**Calculated density of states near the Fermi level and volume per atom for crystals of space group P3m1**

The table lists 18 crystals of space group P3m1 with their density of states near the Fermi level and volume per atom, calculated with rVV10 in the unnamed code. Only the mean atomic mass is taken from the formula. The other values are calculated.

| crystal | DOS within 0.2 eV of the Fermi level (states/eV per atom) | mean atomic mass (u) | volume per atom (Å³) |
|---|---|---|---|
| Si2Ge2PbC | 0.3 | 70 | 19.632 |
| Ti3GeSnC3 | 0.6 | 46 | 16.209 |
| TaMoTe3S | 0.7 | 115 | 25.115 |
| HfWTe3S | 0.4 | 130 | 26.235 |
| HfSi3Ge2C2 | 0.3 | 54 | 15.556 |
| TiWTe2S2 | 0.4 | 92 | 23.012 |
| Nb3GeSnC3 | 0.5 | 63 | 17.755 |
| SnC | 0.2 | 65 | 17.485 |
| AlBTeC | 0.3 | 44 | 15.823 |
| Hf2TeS3 | 0.4 | 97 | 24.451 |
| ZnSiP2 | 0.2 | 39 | 19.797 |
| Cd2FeBr5Cl | 0.4 | 80 | 27.213 |
| AlBAs2 | 0.3 | 47 | 18.003 |
| TaWSe3S | 0.4 | 106 | 21.284 |
| TaSi4Ge2C3 | 0.3 | 47 | 14.713 |
| In3Co2Au3 | 0.6 | 132 | 21.470 |
| FeNi2Br5Cl | 0.4 | 68 | 23.520 |
| Hf2Te3Se | 0.2 | 136 | 30.093 |

The mean atomic mass and the volume per atom tend to rise together: a higher mean atomic mass usually means a larger volume per atom. The tendency does not hold for In3Co2Au3 and Cd2FeBr5Cl. Although In3Co2Au3 has the higher mean atomic mass, 132 u compared with 80 u, its volume per atom of 21.470 Å³ is smaller than the 27.213 Å³ of Cd2FeBr5Cl. Averaged over the 7 crystals that contain carbon, the volume per atom is 16.739 Å³. For the remaining crystals the mean is 23.654 Å³.

Whether every crystal listed here can actually be made is not settled by these calculations, and some are purely hypothetical.